**Calculated mean nearest-neighbour distance, shear modulus and bulk modulus for crystals of space group P4/mmm that contain chlorine**

Each row is one of 7 crystals of space group P4/mmm that contain chlorine, and the columns give the mean nearest-neighbour distance, shear modulus and bulk modulus. The numbers are calculated, using PBE as implemented in Quantum ESPRESSO 7.5.

<table>
<tr><th>crystal</th><th>mean nearest-neighbour distance (Å)</th><th>shear modulus (GPa)</th><th>bulk modulus (GPa)</th></tr>
<tr><td>Li2BrCl</td><td>2.67</td><td>18</td><td>28.38</td></tr>
<tr><td>NaCuCl2</td><td>2.68</td><td>14</td><td>36.63</td></tr>
<tr><td>Na2BrCl</td><td>2.94</td><td>12</td><td>21.15</td></tr>
<tr><td>CsPbBrCl2</td><td>3.13</td><td>9</td><td>20.75</td></tr>
<tr><td>K5ICl4</td><td>3.24</td><td>5</td><td>13.02</td></tr>
<tr><td>Rb5ICl4</td><td>3.40</td><td>5</td><td>10.76</td></tr>
<tr><td>Cs5ICl4</td><td>3.57</td><td>4</td><td>9.35</td></tr>
</table>

The mean nearest-neighbour distance spans from 2.67 Å for Li2BrCl up to 3.57 Å for Cs5ICl4. The mean nearest-neighbour distance and the shear modulus mostly pull in opposite directions here. Where the mean nearest-neighbour distance is larger, the shear modulus is usually lower. Going down a group gives a clean trend here: K5ICl4 3.24 Å, Rb5ICl4 3.40 Å, Cs5ICl4 3.57 Å. The mean nearest-neighbour distance goes up each time.